The unnamed code was used to calculate the degree of spin polarisation near the Fermi level, mean nearest-neighbour distance and maximum atomic spin moment of 6 crystals of space group Amm2 with PBE, and the results were entered in the table. The mean atomic mass listed for each crystal followed from its formula and was not computed.

| crystal | mean atomic mass (u) | degree of spin polarisation (%) | mean nearest-neighbour distance (Å) | max. spin moment of an atom (μB) |
|---|---|---|---|---|
| HfTiFe2H2 | 57 | 13 | 1.87 | 0.253 |
| Mn5FeSn2 | 71 | 6 | 2.52 | 1.784 |
| Co3PtSi2Ge2 | 72 | 46 | 2.40 | 0.505 |
| TiCrMo2B4 | 42 | 7 | 2.05 | 0.387 |
| Co9Pd | 64 | 65 | 2.46 | 1.782 |
| Fe3CoAuPd | 88 | 56 | 2.57 | 2.883 |

The maximum atomic spin moment ranged from 0.253 μB for HfTiFe2H2 to 2.883 μB for Fe3CoAuPd. The order of the crystals by mean nearest-neighbour distance was the same as their order by maximum atomic spin moment, with no exception. The 3 crystals that contain cobalt had a mean maximum atomic spin moment of 1.723 μB, the others a mean of 0.808 μB.